Here are 10 crystals of space group Cm. For each one the table gives the minimum optical phonon frequency, formation energy and Young's modulus. These are calculated values, from PET-OMAD-S runs in UPET 0.3.1.

```
crystal      min. optical phonon at Γ (cm⁻¹)  formation energy (eV/atom)  Young's modulus (GPa)
MgHfAl4N6                             174.72                       -1.43                 222.19
TaNb5N6                               146.75                       -1.33                 434.16
YAl2Ga3N6                              90.30                       -0.98                 182.11
TaW2MoP4                              132.52                       -0.69                 298.57
Zn2Cd3Se3S2                            39.26                       -0.64                  55.23
Ge3SnS4                                66.23                       -0.34                  55.83
Zn2Cd3HgTe6                            21.13                       -0.33                  41.10
Al3GaSbAs3                             54.81                       -0.32                  86.48
AlIn4P5                                60.52                       -0.27                  83.56
Ga8Sb3As5                              46.11                       -0.22                  83.28
```

The highest minimum optical phonon frequency belongs to MgHfAl4N6, with 174.72 cm⁻¹. The lowest minimum optical phonon frequency belongs to Zn2Cd3HgTe6, with 21.13 cm⁻¹. Compare the Young's modulus with the minimum optical phonon frequency. In most cases the crystal whose Young's modulus is higher also has the higher minimum optical phonon frequency. Compare Al3GaSbAs3 and Ge3SnS4. Al3GaSbAs3 has the higher Young's modulus, 86.48 GPa against 55.83 GPa. But its minimum optical phonon frequency, 54.81 cm⁻¹, is lower than the 66.23 cm⁻¹ of Ge3SnS4. The mean minimum optical phonon frequency is 137.26 cm⁻¹ for the 3 crystals that contain nitrogen, and 60.08 cm⁻¹ for the rest.